**A table of oxygen vacancies with their outward shift of the neighbours and maximum shift of a host atom**

Here are 8 oxygen vacancies together with their outward shift of the neighbours and maximum shift of a host atom. These values are calculated, not measured: the method is optB88-vdW, and the program is SIESTA.

| crystal | crystal structure | defect | mean outward shift of neighbours (Å) | max. shift of a host atom (Å) |
|---|---|---|---|---|
| Sr3AlO | Pm-3m | O vacancy, cell of 39 atoms | 0.104 | 0.1 |
| IrO2 | P4_2/mnm | O vacancy, cell of 23 atoms | -0.171 | 0.3 |
| CaCl2O4 | – | O vacancy, sheet, cell of 27 atoms | -0.599 | 0.6 |
| Ba2NbSnO6 | P4/mmm | O vacancy (next to 2 Sn), cell of 29 atoms | -0.209 | 0.2 |
| Au2O | Pn-3m | O vacancy, cell of 23 atoms | -0.343 | 0.3 |
| Sr3PbO | Pm-3m | O vacancy, cell of 39 atoms | 0.065 | 0.1 |
| NbAlO4 | P2_12_12 | O vacancy (next to 1 Al and 2 Nb), cell of 23 atoms | 0.063 | 0.4 |
| Ru3PbO8 | Cmmm | O vacancy (next to 1 O, 1 Pb and 2 Ru), cell of 23 atoms | -0.246 | 0.8 |

Now compare outward shift of the neighbours with maximum shift of a host atom. On the whole, the crystals with a larger outward shift of the neighbours are the ones whose maximum shift of a host atom is smaller. An exception appears with the O vacancy in NbAlO4 and the O vacancy in Ba2NbSnO6. Although the O vacancy in NbAlO4 has the larger outward shift of the neighbours (0.063 Å against -0.209 Å), its maximum shift of a host atom of 0.4 Å is larger than the 0.2 Å of the O vacancy in Ba2NbSnO6. The outward shift of the neighbours ranges from -0.599 Å for the O vacancy in CaCl2O4 up to 0.104 Å for the O vacancy in Sr3AlO.